The following table reports calculated maximum shift of a host atom and defect formation energy for 10 hydrogen interstitials in crystals that contain phosphorus, obtained with PET-OMat-S in UPET.

| crystal | crystal structure | defect | max. shift of a host atom (Å) | defect formation energy (eV) |
|---|---|---|---|---|
| Al6AsP5 | Pmm2 | H interstitial, cell of 25 atoms | 0.539 | 1.5 |
| Al2AsP | R3m | H interstitial, cell of 29 atoms | 0.560 | 1.4 |
| Al4As3P | Amm2 | H interstitial, cell of 33 atoms | 0.561 | 1.4 |
| CaZn2P2 | P-3m1 | H interstitial, cell of 31 atoms | 0.635 | 1.3 |
| Mg3PN | Pnma | H interstitial, cell of 41 atoms | 0.615 | 1.2 |
| GaInAsP | R3m | H interstitial, −0.75% biaxial strain in the (0001) plane, cell of 29 atoms | 0.477 | 1.1 |
| Ga2In2As3P | R3m | H interstitial, cell of 33 atoms | 0.560 | 1.0 |
| In5As4P | R3m | H interstitial, cell of 31 atoms | 0.615 | 0.7 |
| TaNb3PN3 | Pm | H interstitial, cell of 33 atoms | 0.053 | 0.5 |
| GaInSbP | R3m | H interstitial, cell of 29 atoms | 0.913 | 0.4 |

The maximum shift of a host atom does not follow the defect formation energy in any clear way across the table. The maximum shift of a host atom ranges from 0.053 Å for the H interstitial in TaNb3PN3 to 0.913 Å for the H interstitial in GaInSbP. All defects considered are neutral, with energies given for atoms exchanged with the pure elements.